# Net spin moments per atom in a set of crystals of four elements

Listed below are 18 crystals of four elements together with their net spin moments per atom, as obtained from calculations with r2SCAN in VASP 6.6.1. All calculations used structures that had previously been relaxed with PBEsol. Unlike the other columns, the mean atomic mass is derived from the formula alone and not from the calculations.

```
crystal     structure  net moment per atom (μB)  mean atomic mass (u)
SrFePbBi       I4/mmm                      0.00                   140
ErY3Ni4Sb4      P-43m                      0.25                    96
CoNi2PdPt          Pm                      0.81                    96
BaCrTeS          Pmm2                      1.00                    87
MnFeCo2Pd4       Pmm2                      1.50                    82
ErMn2AlAs        I4mm                      1.52                    76
ScNbFeRu         P4mm                      0.07                    74
VMnAs2Br2          Pm                      0.70                    69
Ba2CuWO6         I4/m                      0.10                    62
ScFeBi2O6        C2/m                      0.49                    61
CrFeCoGe        F-43m                      0.75                    60
Mn2Fe2CoNi       P4mm                      2.40                    57
Cr2Cu2AsP        P4mm                      0.02                    56
MnCu2SnS4       I-42m                      0.00                    54
RbKRhF6         F-43m                      0.11                    38
Fe2CoCuB4        Imm2                      0.28                    35
LiVCuO4          Imma                      0.14                    26
LiMg2Mn3O8        R3m                      0.57                    25
```

A similar mean atomic mass does not imply a similar net spin moment per atom. For Mn2Fe2CoNi and Cr2Cu2AsP, the mean atomic mass is 57 u and 56 u, respectively, while the net spin moment per atom is 2.40 μB and 0.02 μB. For the crystals considered here, the mean atomic mass and the net spin moment per atom vary largely independently of each other.